# Work function and mean nearest-neighbour distance of films that contain gold

Each row is one of 12 films that contain gold, with its calculated work function and mean nearest-neighbour distance. The method was PBE, and the program was VASP 6.6.1.

| crystal | crystal structure | film | work function (eV) | mean nearest-neighbour distance (Å) |
|---|---|---|---|---|
| Na2Au(100) | I4/mcm | 11.1 Å | 2.4 | 2.9508 |
| InAu2Sn2Bi(110) | – | 9 Å, Bi at the surface | 4.1 | 2.9084 |
| InAuSn(110) | – | 9 Å, In at the surface | 4.1 | 2.8583 |
| Na2Ag2Au(100) | – | 7 Å, Ag at the surface | 3.7 | 2.8417 |
| InAgAu2Sn2(110) | – | 9 Å, Ag at the surface | 4.5 | 2.8089 |
| Mg3Au(0001) | P-3c1 | 8.6 Å | 3.3 | 2.7905 |
| AuPdPt2(100) | – | 9 Å, Au at the surface | 5.5 | 2.7721 |
| Au2Pd2Sn3Bi(10-10) | – | 15 Å, Bi at the surface | 4.1 | 2.7614 |
| CuAu(110) | – | 10 Å, Au at the surface | 4.8 | 2.7094 |
| Cu3Ag2Au3Sb4(10-10) | – | 11 Å, Ag at the surface | 4.5 | 2.6573 |
| AlGa2Au3(001) | – | 10 Å, Al at the surface | 4.2 | 2.6167 |
| CoAuSi2(010) | Pmn2_1 | 11.0 Å | 4.8 | 2.3424 |

Work function and mean nearest-neighbour distance run in opposite directions, as a rule. A larger work function mostly comes with a smaller mean nearest-neighbour distance. Compare AuPdPt2(100) with AlGa2Au3(001). The work function is 5.5 eV for AuPdPt2(100) and 4.2 eV for AlGa2Au3(001). The mean nearest-neighbour distance is 2.7721 Å and 2.6167 Å. So AuPdPt2(100) has the larger work function and yet the larger mean nearest-neighbour distance. Here too the tendency fails. The work function of InAu2Sn2Bi(110) (4.1 eV) is larger than that of Mg3Au(0001) (3.3 eV), but the mean nearest-neighbour distance of InAu2Sn2Bi(110) (2.9084 Å) is larger than that of Mg3Au(0001) (2.7905 Å). At the top for work function stands AuPdPt2(100), with 5.5 eV. At the bottom stands Na2Au(100), with 2.4 eV.